### Crystals that contain titanium: minimum optical phonon frequency, maximum zone-centre phonon frequency without LO shift and mean nearest-neighbour distance

The 13 crystals that contain titanium in the table below were treated with SevenNet-0+D3(BJ) in SevenNet 0.13.0, and their calculated minimum optical phonon frequency, maximum zone-centre phonon frequency without LO shift and mean nearest-neighbour distance are listed.

\begin{tabular}{lrrrr}
\hline
crystal & structure & min. optical phonon at Γ (cm⁻¹) & max. phonon at Γ, no LO shift (cm⁻¹) & mean nearest-neighbour distance (Å) \\
\hline
TiNiGe & half-Heusler & 199.8 & 231.9 & 2.432 \\
Ti2N2O & I4/mmm & 158.2 & 651.4 & 1.895 \\
Ti3InN & Pm-3m & 154.1 & 337.8 & 2.246 \\
Ba2HfTiO6 & Fm-3m & 116.0 & 775.0 & 2.187 \\
HfTi2SiO8 & Immm & 98.0 & 838.4 & 1.875 \\
Ba3Ti2SnO9 & Cmm2 & 86.7 & 711.7 & 2.124 \\
HfTiS4 & P2/m & 82.9 & 339.4 & 2.450 \\
HfTi2VO8 & Cm & 57.1 & 798.5 & 1.882 \\
KLaTi2O6 & Amm2 & 53.3 & 707.8 & 2.081 \\
TiSnS4 & P-3m1 & 31.9 & 337.3 & 2.495 \\
TiSnPb2O6 & P2\_1/c & -165.6 & 746.2 & 2.120 \\
HfTiPb2O6 & P2\_1/c & -175.6 & 797.1 & 2.121 \\
HfTiPb2O6 & P4/mmm & -196.6 & 737.9 & 2.161 \\
\hline
\end{tabular}

Broadly speaking, the maximum zone-centre phonon frequency without LO shift and the mean nearest-neighbour distance move in opposite directions: where the former is higher, the latter is usually smaller. This tendency is not without exceptions. Ba2HfTiO6 has a higher maximum zone-centre phonon frequency without LO shift than Ti2N2O (775.0 cm⁻¹ against 651.4 cm⁻¹), yet its mean nearest-neighbour distance is larger (2.187 Å against 1.895 Å).

In the table, imaginary phonon frequencies are given as negative values. Their presence shows that the structure is not stable in this form. Whether all of these crystals can be prepared is not something the present calculations can decide, and several exist only on paper.